For 7 films that contain tellurium, we calculated the band gap and electron affinity with rSCAN, using GPAW. The results are collected in the table. The structures used here come from an earlier relaxation with PBE, not with the method of the present calculations.

```
crystal           crystal structure    film  band gap (eV)  electron affinity (eV)
Te5Se(100)                       P2  11.6 Å          0.449                   4.819
Ge2TeS(010)                      Cm   4.0 Å          1.222                   4.046
GaCuTe2(11-20)                 R-3m   4.0 Å          1.486                   3.932
ZnCd3Te2Se2(010)                 Cm  11.1 Å          1.631                   4.123
ZnTe(110)               zinc blende  13.1 Å          2.000                   3.518
Cd2TeS(11-20)                   R3m   4.4 Å          2.357                   3.646
BeTe(10-10)                wurtzite  13.8 Å          2.380                   3.099
```

As a tendency, a crystal with a larger band gap has a smaller electron affinity. ZnCd3Te2Se2(010) and Ge2TeS(010) go against this tendency. The band gap is 1.631 eV for ZnCd3Te2Se2(010) and 1.222 eV for Ge2TeS(010), so it is larger for ZnCd3Te2Se2(010), but the electron affinity of ZnCd3Te2Se2(010) is larger: 4.123 eV compared with 4.046 eV. With 4.819 eV, the electron affinity of Te5Se(100) is the largest in this table. The electron affinity of BeTe(10-10), 3.099 eV, is the smallest.